### Calculated density and volume per atom of crystals of three elements

The density and volume per atom of 9 crystals of three elements were computed at the MACE-MPA-0 level with MACE. The table below gives the results. Unlike the other columns, the mean atomic mass came from the formula rather than from the calculations.

```json
[
  {"crystal": "FeAl2O4", "structure": "spinel", "mean atomic mass (u)": 24.83, "density (g/cm³)": 4.099, "volume per atom (Å³)": 10.06},
  {"crystal": "Li12Bi3Sb", "structure": "Pm-3m", "mean atomic mass (u)": 52.00, "density (g/cm³)": 4.638, "volume per atom (Å³)": 18.62},
  {"crystal": "Cr2NiO4", "structure": "spinel", "mean atomic mass (u)": 32.38, "density (g/cm³)": 5.024, "volume per atom (Å³)": 10.70},
  {"crystal": "LaMnSi", "structure": "P4/nmm", "mean atomic mass (u)": 73.98, "density (g/cm³)": 5.852, "volume per atom (Å³)": 20.99},
  {"crystal": "Ge2TeSe", "structure": "R-3m", "mean atomic mass (u)": 87.96, "density (g/cm³)": 5.909, "volume per atom (Å³)": 24.72},
  {"crystal": "Zr6NiTe2", "structure": "P-62m", "mean atomic mass (u)": 95.69, "density (g/cm³)": 7.556, "volume per atom (Å³)": 21.03},
  {"crystal": "Ga2InN3", "structure": "P-3m1", "mean atomic mass (u)": 49.38, "density (g/cm³)": 7.618, "volume per atom (Å³)": 10.76},
  {"crystal": "InNi2Sb", "structure": "Pmma", "mean atomic mass (u)": 88.49, "density (g/cm³)": 8.328, "volume per atom (Å³)": 17.65},
  {"crystal": "Co4SnP", "structure": "P-6m2", "mean atomic mass (u)": 64.24, "density (g/cm³)": 8.706, "volume per atom (Å³)": 12.25}
]
```

Crystals with a larger volume per atom mostly had a higher mean atomic mass as well. Against this, LaMnSi had a larger volume per atom than InNi2Sb (20.99 Å³ and 17.65 Å³), while its mean atomic mass was lower (73.98 u and 88.49 u). Ge2TeSe had the largest volume per atom, at 24.72 Å³, and FeAl2O4 the smallest, at 10.06 Å³.